We calculated the mean nearest-neighbour distance and Fermi velocity of 7 crystals that contain germanium with r2SCAN in the unnamed plane-wave code, and the table collects the results.

| crystal | structure | mean nearest-neighbour distance (Å) | mean Fermi velocity (×10⁵ m/s) |
|---|---|---|---|
| PdGe | zinc blende | 2.4140 | 9.5 |
| HfZn2Ge | P4/mmm | 2.7827 | 7.7 |
| GeSe | CsCl type | 2.9966 | 7.4 |
| MnCoRhGe | F-43m | 2.5520 | 6.6 |
| SrAlGe | P-6m2 | 2.8020 | 6.2 |
| W2GeC | R-3m | 2.2763 | 4.6 |
| HfRu2Ge | P4/mmm | 2.6807 | 2.7 |

Knowing the Fermi velocity of a crystal in this table says little about its mean nearest-neighbour distance. Of all entries, GeSe has the largest mean nearest-neighbour distance (2.9966 Å) and W2GeC has the smallest (2.2763 Å).